# A table of formation energy, density and lattice parameter a for crystals of space group I-42d that contain tin

The formation energy, density and lattice parameter a of 12 crystals of space group I-42d that contain tin were calculated with PET-OMAD-S in UPET, and the results are collected in the following table. Only the mean atomic mass does not stem from the calculations, since the formula already determines it.

```
crystal  formation energy (eV/atom)  mean atomic mass (u)  density (g/cm³)   a (Å)
Si3Sn                        0.2516                    51              4.7  7.1338
SiSnP2                       0.0261                    52              4.1  6.4523
CuSnP2                      -0.0099                    61              4.9  5.4676
ZnSnP2                      -0.1847                    62              4.6  5.6207
GeSnP2                       0.1335                    63              4.8  6.4991
SiGe2Sn                      0.0370                    73              4.9  5.8314
CdSnP2                      -0.0887                    73              4.9  5.8857
SiSnAs2                      0.1055                    74              5.1  6.7141
ZnSnAs2                     -0.1480                    83              5.5  5.8427
CdSnAs2                     -0.0872                    95              5.6  6.1037
SiSn3                        0.1178                    96              6.6  7.9246
ZnSnSb2                     -0.0214                   107              5.7  6.2668
```

The formation energy and the lattice parameter a tend to rise together: where the formation energy is higher, the lattice parameter a is usually larger too. One exception is CuSnP2 compared with CdSnP2. Its formation energy of -0.0099 eV/atom exceeds the -0.0887 eV/atom of CdSnP2, while its lattice parameter a of 5.4676 Å is smaller than the 5.8857 Å of CdSnP2.

Likewise, SiGe2Sn has a higher formation energy than CdSnAs2 (0.0370 eV/atom versus -0.0872 eV/atom), but its lattice parameter a is smaller, with 5.8314 Å for SiGe2Sn compared with 6.1037 Å for CdSnAs2. The lattice parameter a increases steadily through the series ZnSnP2 5.6207 Å, ZnSnAs2 5.8427 Å, ZnSnSb2 6.2668 Å, in which one element descends its group of the periodic table. Taking the 5 crystals that contain silicon as one group, we find a mean lattice parameter a of 6.8112 Å, and for all other crystals 5.9552 Å. The lattice parameter a is largest for SiSn3, at 7.9246 Å, and smallest for CuSnP2, at 5.4676 Å.